**Table of outward shift of the neighbours, density of states near the Fermi level and maximum shift of a host atom for point defects in crystals that contain sulfur**

Using VASP 6.6.1 with PBE+D3(BJ), we computed outward shift of the neighbours, density of states near the Fermi level and maximum shift of a host atom for 14 point defects in crystals that contain sulfur. The values follow.

| crystal | crystal structure | defect | mean outward shift of neighbours (Å) | DOS within 0.4 eV of the Fermi level (states/eV per atom) | max. shift of a host atom (Å) |
|---|---|---|---|---|---|
| NbMo2SnS8 | P-6m2 | S-on-Mo antisite, cell of 36 atoms | 0.10 | 0.34 | 0.2 |
| Hf2TeSe2S | P3m1 | Se-on-S antisite, cell of 24 atoms | 0.04 | 0.47 | 0.1 |
| TaWS4 | P-6m2 | Ta-on-W antisite, cell of 24 atoms | 0.03 | 0.44 | 0.0 |
| Ta2Se3S | P3m1 | S vacancy, cell of 23 atoms | -0.07 | 0.48 | 0.1 |
| ZrWMo2S8 | Pmm2 | W-on-Mo antisite (site 2 of 2), cell of 24 atoms | 0.00 | 0.30 | 0.0 |
| TiMoSe2S2 | P-6m2 | Se-on-S antisite, cell of 24 atoms | 0.04 | 0.37 | 0.1 |
| TaMo3Se2S6 | P3m1 | Se-on-S antisite (site 1 of 6), cell of 36 atoms | 0.04 | 0.18 | 0.0 |
| TaWSe2S2 | P3m1 | Se-on-Ta antisite, cell of 24 atoms | 0.12 | 0.18 | 0.3 |
| NbMoSe2S2 | P3m1 | S-on-Nb antisite, −0.8% biaxial strain in the (0001) plane, cell of 24 atoms | 0.10 | 0.17 | 0.2 |
| PtSnSe3S | P3m1 | Sn-on-Pt antisite, cell of 24 atoms | 0.17 | 0.16 | 0.2 |
| ZrHfNbS6 | P3m1 | Nb-on-Hf antisite, cell of 36 atoms | -0.04 | 0.35 | 0.0 |
| NbS2 | P6_3/mmc | Nb vacancy, cell of 23 atoms | 0.01 | 0.61 | 0.1 |
| LiTi3S6 | P-3m1 | Li-on-Ti antisite (site 2 of 2), cell of 30 atoms | 0.04 | 0.31 | 0.2 |
| TaSnS4 | P2/m | Sn-on-Ta antisite, cell of 24 atoms | 0.11 | 0.26 | 0.2 |

The density of states near the Fermi level spans from 0.16 states/eV per atom for the Sn-on-Pt antisite in PtSnSe3S to 0.61 states/eV per atom for the Nb vacancy in NbS2. Crystals whose outward shift of the neighbours is larger tend to have a lower density of states near the Fermi level. Compared with the W-on-Mo antisite in ZrWMo2S8, the Se-on-S antisite in Hf2TeSe2S has a larger outward shift of the neighbours (0.04 Å, 0.00 Å) and still a higher density of states near the Fermi level (0.47 states/eV per atom, 0.30 states/eV per atom).